# Results for crystals of space group P-43m: band gap and mean nearest-neighbour distance

This table contains band gap and mean nearest-neighbour distance of 10 crystals of space group P-43m. The values come from r2SCAN calculations run in GPAW.

| crystal | band gap (eV) | mean nearest-neighbour distance (Å) |
|---|---|---|
| Mg3Pd3P4 | 0.0 | 2.4619 |
| Cu3AsS4 | 0.0 | 2.2702 |
| GePb7 | 0.0 | 2.8650 |
| BaNa3LuSe4 | 2.9 | 2.8348 |
| GeSn3Pb4 | 0.0 | 2.8292 |
| Si4Ge3C | 0.0 | 2.1567 |
| AlB3P4 | 1.2 | 2.0602 |
| ZnCd3O4 | 0.2 | 2.0591 |
| ZnHg3S4 | 0.5 | 2.4302 |
| Ti4PdPt3Sn4 | 0.8 | 2.6631 |

Mean nearest-neighbour distance and band gap show no consistent connection in these data.